### Crystals that contain tellurium: maximum zone-centre phonon frequency without LO shift, formation energy and volume per atom

We consider here 17 crystals that contain tellurium, whose maximum zone-centre phonon frequency without LO shift, formation energy and volume per atom were computed with PET-OMAD-S in UPET and are listed in the table that follows.

| crystal | structure | max. phonon at Γ, no LO shift (cm⁻¹) | formation energy (eV/atom) | volume per atom (Å³) |
|---|---|---|---|---|
| Na2Nb3TeS6 | P-62m | 419.83 | -1.1701 | 20.36 |
| SrPdTe | I4_1md | 194.29 | -1.1168 | 26.47 |
| Sc2SnTe4 | I-4m2 | 218.71 | -0.8495 | 29.89 |
| CaMgTe4 | P2_1/c | 228.75 | -0.7733 | 31.41 |
| MgPb2TeSe2 | Immm | 176.69 | -0.6541 | 27.29 |
| MgCd3Te2Se2 | Pm | 284.30 | -0.5785 | 30.78 |
| Ti3P2Te3 | P-62m | 294.50 | -0.4047 | 19.51 |
| SnPb2Te2S | P-3m1 | 175.69 | -0.3926 | 29.97 |
| NbTe4 | P4/mcc | 227.14 | -0.3357 | 28.71 |
| ScGe2Sb3Te4Se4 | Cm | 242.77 | -0.2851 | 27.95 |
| Ge2Sn2TeSe3 | P4/mmm | 148.43 | -0.2609 | 25.18 |
| Ge3Sn2Te4Se | Cm | 164.21 | -0.1897 | 27.51 |
| HgPbTeSe | P3m1 | 144.06 | -0.1476 | 35.86 |
| Cu2HgSnTe4 | I-42m | 180.49 | -0.1041 | 29.65 |
| AuSbTe2 | R3m | 137.48 | -0.0773 | 26.34 |
| ZnAu2GeTe4 | I-4 | 202.12 | -0.0613 | 29.47 |
| HgTe5 | Pmna | 141.52 | 0.0950 | 30.97 |

Knowing the formation energy of a crystal in this set would tell one little about its volume per atom. Those crystals that contain mercury, 3 in number, average 32.16 Å³ in volume per atom, whereas the rest average 27.20 Å³.